### Films with (0001) faces: calculated density of states near the Fermi level and work function

For 6 films with (0001) faces, the table reports the density of states near the Fermi level and work function. All entries come from WC calculations that we run in SIESTA. We relax all crystal structures with PBEsol before these calculations.

| crystal | crystal structure | film | DOS within 0.2 eV of the Fermi level (states/eV per atom) | work function (eV) |
|---|---|---|---|---|
| Ge(0001) | P6_3/mmc | 17.4 Å | 0.372 | 4.14 |
| Fe2O3(0001) | R-3c | 6.6 Å | 0.723 | 3.82 |
| Fe3Sn(0001) | P6_3/mmc | 8.5 Å | 0.807 | 4.42 |
| Co3Mo(0001) | P6_3/mmc | 8.1 Å | 1.092 | 4.87 |
| GaCo3(0001) | P6_3/mmc | 6.1 Å | 1.268 | 4.75 |
| NiPt2(0001) | CdI2 type | 12.9 Å | 1.495 | 5.47 |

Of all entries, NiPt2(0001) shows the highest density of states near the Fermi level, at 1.495 states/eV per atom, while Ge(0001) shows the lowest density of states near the Fermi level, at 0.372 states/eV per atom. The work function and the density of states near the Fermi level follow a common trend: where the work function is larger, the density of states near the Fermi level is usually higher too. Compared with Fe2O3(0001), Ge(0001) has a larger work function (4.14 eV against 3.82 eV), yet a lower density of states near the Fermi level (0.372 states/eV per atom against 0.723 states/eV per atom), contrary to the trend.